The table below lists the electron affinity, band gap and mean nearest-neighbour distance of 7 films that contain oxygen, which I calculated with PBEsol in the unnamed code.

```
crystal	crystal structure	film	electron affinity (eV)	band gap (eV)	mean nearest-neighbour distance (Å)
Cs2O(001)	Pnnm	6.3 Å	1.5	0.222	2.698
PbO2(010)	Pbcn	5.9 Å	6.9	0.482	2.113
NbAlO4(010)	Pbcn	11.3 Å	4.1	2.747	1.834
ZrO2(100)	–	10 Å, O at the surface	3.8	3.546	2.027
ZnGeO3(001)	Pnma	10.0 Å	5.7	1.369	1.905
GeO2(110)	rutile	12.5 Å	6.4	1.524	1.848
ZrGeO4(010)	Cmmm	13.4 Å	6.1	1.254	1.929
```

PbO2(010) has the largest electron affinity in the table, at 6.9 eV, while the smallest electron affinity, 1.5 eV, belongs to Cs2O(001). For these crystals, knowing the electron affinity says little about the mean nearest-neighbour distance. Of the crystals in the table, 3 contain germanium. Their mean electron affinity is 6.1 eV, while that of the others is 4.1 eV.